Computed maximum atomic spin moment and band gap of crystals that contain oxygen

The values of maximum atomic spin moment and band gap in the table come from HSE06 calculations in VASP on 8 crystals that contain oxygen. The structures come from a prior relaxation with PBEsol. The formula alone fixes the mean atomic mass, so the calculations do not affect it.

| crystal | max. spin moment of an atom (μB) | mean atomic mass (u) | band gap (eV) |
|---|---|---|---|
| NdBrO (Cmme) | 2.8 | 80.05 | 4.5 |
| LiFePO4 (Pnma) | 3.7 | 22.54 | 4.1 |
| Zn2CuAs2O8 (P-1) | 0.7 | 36.32 | 3.8 |
| SrTiFe2O6 (R3) | 4.1 | 34.32 | 3.2 |
| TaNbFe2O8 (Imm2) | 4.3 | 42.79 | 3.0 |
| Fe2N2O7 (C2/m) | 3.9 | 22.88 | 0.0 |
| Sr2NbRuO6 (P4/mcc) | 0.0 | 46.52 | 0.0 |
| Ba2NbFeO6 (P4/mmm) | 4.2 | 51.94 | 0.0 |

Across the table, the maximum atomic spin moment gives no clear guide to the band gap. These results leave open whether all of the crystals can be made. Several exist only on paper.